## Point defects in crystals that contain indium: density of states near the Fermi level and substitution energy

This data set contains 9 point defects in crystals that contain indium. For each, GPAW 26.7.0 with PBE provides the calculated density of states near the Fermi level and substitution energy.

```
crystal	crystal structure	defect	DOS within 0.4 eV of the Fermi level (states/eV per atom)	substitution energy (eV)
GaInTe2	R-3m	Ge-doped, cell of 28 atoms	0.43	0.4
CaAl2InAs	P3m1	Zn-doped, cell of 30 atoms	0.37	0.0
InBP2	R3m	Si-doped, cell of 28 atoms	0.18	1.3
InTe	rock salt	Br-doped, cell of 32 atoms	0.48	-0.4
In	fcc	Ge-doped, cell of 27 atoms	0.45	0.4
In2Te2S	Cm	Sn-doped, cell of 30 atoms	0.19	0.9
InPt5As	P4/mmm	Sn-doped, cell of 28 atoms	0.28	0.3
GaInPt	half-Heusler	Al-doped, cell of 24 atoms	0.45	-0.3
InBi	P4/nmm	Pb-doped, cell of 32 atoms	0.40	0.1
```

A higher density of states near the Fermi level generally goes with a lower substitution energy in this table. Compare Ge-doped In with Zn-doped CaAl2InAs: Ge-doped In has a higher density of states near the Fermi level (0.45 states/eV per atom against 0.37 states/eV per atom), and still its substitution energy is higher (0.4 eV against 0.0 eV). Si-doped InBP2 has the highest substitution energy in the table, at 1.3 eV, and Br-doped InTe has the lowest, at -0.4 eV.

Each defect energy describes a neutral defect whose atoms come from or go to the pure elements.